The lattice thermal conductivity at 300 K, basal-plane phonon-limited hole mobility at 300 K and phonon-limited electron mobility at 300 K of the 8 crystals that contain cadmium in the following table are calculated values, obtained with PBEsol as implemented in Quantum ESPRESSO. For the mobility, the bands were fitted to HSE06 in VASP, and the electron–phonon couplings come from a GGA in Quantum ESPRESSO.

| crystal | lattice thermal conductivity at 300 K (W/(m K)) | basal-plane phonon-limited hole mobility at 300 K (cm²/(V s)) | electron mobility at 300 K (cm²/(V s)) |
|---|---|---|---|
| CdZnS2 (P-4m2) | 14 | 46.13 | 403.81 |
| MgCdS2 (P3m1) | 12 | 22.48 | 252.37 |
| Cd2SeS (P-4m2) | 9 | 46.55 | 538.91 |
| CdGeN2 (R-3m) | 8 | 58.69 | 979.49 |
| ZnCdSe2 (P-4m2) | 7 | 77.65 | 745.94 |
| CdTe (wurtzite) | 5 | 102.90 | 1284.37 |
| Cd2TeS (P-4m2) | 4 | 142.08 | 674.56 |
| MgCdSe2 (R-3m) | 2 | 24.48 | 165.59 |

There is a general tendency for the basal-plane phonon-limited hole mobility at 300 K to be higher in crystals whose phonon-limited electron mobility at 300 K is higher. CdGeN2 and Cd2TeS go against this: CdGeN2 has the higher phonon-limited electron mobility at 300 K of the two (979.49 cm²/(V s) against 674.56 cm²/(V s)), yet its basal-plane phonon-limited hole mobility at 300 K is lower (58.69 cm²/(V s) against 142.08 cm²/(V s)). The basal-plane phonon-limited hole mobility at 300 K is highest for Cd2TeS, at 142.08 cm²/(V s), and lowest for MgCdS2, at 22.48 cm²/(V s).